**Results: density and mean nearest-neighbour distance of crystals of four elements**

The values of density and mean nearest-neighbour distance shown here for 12 crystals of four elements come from SevenNet-l3i5+D3(BJ) calculations carried out in SevenNet 0.13.0. The mean atomic mass was worked out from the formula of each crystal, not from the calculations.

```json
[
  {"crystal": "Ca2SiCO6 (R32)", "mean atomic mass (u)": 21.6, "density (g/cm³)": 2.7, "mean nearest-neighbour distance (Å)": 1.61},
  {"crystal": "RbLiBrCl (R3m)", "mean atomic mass (u)": 51.9, "density (g/cm³)": 3.3, "mean nearest-neighbour distance (Å)": 2.85},
  {"crystal": "Li6Si2SnF18 (P3)", "mean atomic mass (u)": 20.7, "density (g/cm³)": 3.3, "mean nearest-neighbour distance (Å)": 1.84},
  {"crystal": "BaCaTi2O6 (R3m)", "mean atomic mass (u)": 36.9, "density (g/cm³)": 4.9, "mean nearest-neighbour distance (Å)": 2.03},
  {"crystal": "BaCaZr2O6 (P4/mmm)", "mean atomic mass (u)": 45.6, "density (g/cm³)": 5.2, "mean nearest-neighbour distance (Å)": 2.25},
  {"crystal": "Zr2SiGeO8 (Pm)", "mean atomic mass (u)": 34.3, "density (g/cm³)": 5.2, "mean nearest-neighbour distance (Å)": 1.92},
  {"crystal": "ZrSiGe2O8 (Cmmm)", "mean atomic mass (u)": 32.7, "density (g/cm³)": 5.4, "mean nearest-neighbour distance (Å)": 1.88},
  {"crystal": "GaIn5Sb3As3 (Cm)", "mean atomic mass (u)": 102.8, "density (g/cm³)": 5.6, "mean nearest-neighbour distance (Å)": 2.64},
  {"crystal": "BaSrZr2O6 (Cmmm)", "mean atomic mass (u)": 50.3, "density (g/cm³)": 5.7, "mean nearest-neighbour distance (Å)": 2.24},
  {"crystal": "Zn2AlIn3O8 (R-3m)", "mean atomic mass (u)": 45.0, "density (g/cm³)": 6.1, "mean nearest-neighbour distance (Å)": 2.02},
  {"crystal": "ScAl2BiO6 (I-42m)", "mean atomic mass (u)": 40.4, "density (g/cm³)": 6.7, "mean nearest-neighbour distance (Å)": 1.97},
  {"crystal": "BaSrHf2O6 (Pmm2)", "mean atomic mass (u)": 67.8, "density (g/cm³)": 7.9, "mean nearest-neighbour distance (Å)": 2.24}
]
```

A higher mean atomic mass tends to go with a larger mean nearest-neighbour distance, although not in every case. One exception is BaSrHf2O6 against BaCaZr2O6: BaSrHf2O6 has the higher mean atomic mass (67.8 u against 45.6 u), yet its mean nearest-neighbour distance is smaller, at 2.24 Å compared with 2.25 Å. In this set, Ca2SiCO6 has the smallest mean nearest-neighbour distance, at 1.61 Å, and RbLiBrCl the largest mean nearest-neighbour distance, at 2.85 Å.